**Calculated volume per atom and minimum optical phonon frequency of crystals of three elements**

The table below lists the volume per atom and minimum optical phonon frequency of 12 crystals of three elements, all calculated with PET-MAD-S 1.6 in UPET.

| crystal | structure | volume per atom (Å³) | min. optical phonon at Γ (cm⁻¹) |
|---|---|---|---|
| ZrHfN2 | P4/nmm | 11.9 | 92 |
| In5BN6 | P31m | 13.4 | 100 |
| TiNbC | P3m1 | 13.6 | 196 |
| Ca2PbF6 | P-3m1 | 14.8 | 70 |
| Li2CdGe | Heusler | 16.3 | 85 |
| Al3Ga3Cd2 | P-4m2 | 18.2 | 44 |
| Ti4Ge3C | P-43m | 21.0 | −75 |
| TlAuAs2 | P4/mmm | 23.2 | −82 |
| NaAuAs | P6_3/mmc | 23.6 | 23 |
| Mg2CdBi2 | P-3m1 | 28.6 | 52 |
| Sr2AuP | Cmcm | 31.0 | −28 |
| CaHgBr3 | R3c | 33.1 | −87 |

The volume per atom ranges from 11.9 Å³ for ZrHfN2 up to 33.1 Å³ for CaHgBr3. Broadly speaking, where the volume per atom is larger, the minimum optical phonon frequency is lower. Not every pair follows this. The minimum optical phonon frequency of Mg2CdBi2 (52 cm⁻¹) is higher than that of Ti4Ge3C (−75 cm⁻¹), even though Mg2CdBi2 has a larger volume per atom, 28.6 Å³ against 21.0 Å³. Look out for any negative numbers in this table. By convention, a negative phonon frequency represents an imaginary one, and that means the structure is not stable as it stands.